Germanium vacancies and their maximum shift of a host atom and outward shift of the neighbours

The table below lists maximum shift of a host atom and outward shift of the neighbours for 9 germanium vacancies, all calculated with PBEsol in GPAW 26.7.0.

| crystal | crystal structure | defect | max. shift of a host atom (Å) | mean outward shift of neighbours (Å) |
|---|---|---|---|---|
| SiGe5N8 | Pm | Ge vacancy (site 1 of 5), cell of 27 atoms | 0.232 | -0.01 |
| Ge7Sn | P3m1 | Ge vacancy (site 5 of 7), cell of 31 atoms | 0.381 | -0.30 |
| Si5Ge7 | P3m1 | Ge vacancy (site 4 of 7), cell of 47 atoms | 0.402 | -0.35 |
| Si13Ge3 | Cm | Ge vacancy (next to 3 Ge and 1 Si), cell of 31 atoms | 0.429 | -0.22 |
| SiGe2 | P3m1 | Ge vacancy (site 6 of 8), cell of 35 atoms | 0.514 | -0.48 |
| SiGe | Cm | Ge vacancy (site 3 of 4), −2% biaxial strain in the (11-20) plane, cell of 31 atoms | 0.850 | -0.47 |
| Si5Ge2 | Cm | Ge vacancy (site 3 of 4), cell of 41 atoms | 1.671 | -0.58 |
| SiGe5Sn2 | P3m1 | Ge vacancy (site 5 of 5), −2.4% biaxial strain in the (0001) plane, cell of 31 atoms | 1.921 | -0.54 |
| Si3Ge2Sn | Imm2 | Ge vacancy (next to 4 Si), cell of 29 atoms | 2.410 | -0.65 |

The outward shift of the neighbours ranges from -0.65 Å for the Ge vacancy in Si3Ge2Sn to -0.01 Å for the Ge vacancy in SiGe5N8. A larger outward shift of the neighbours goes, on the whole, with a smaller maximum shift of a host atom. Against the trend, the Ge vacancy in Si13Ge3 combines a larger outward shift of the neighbours than the Ge vacancy in Ge7Sn (-0.22 Å versus -0.30 Å) with a larger maximum shift of a host atom (0.429 Å versus 0.381 Å).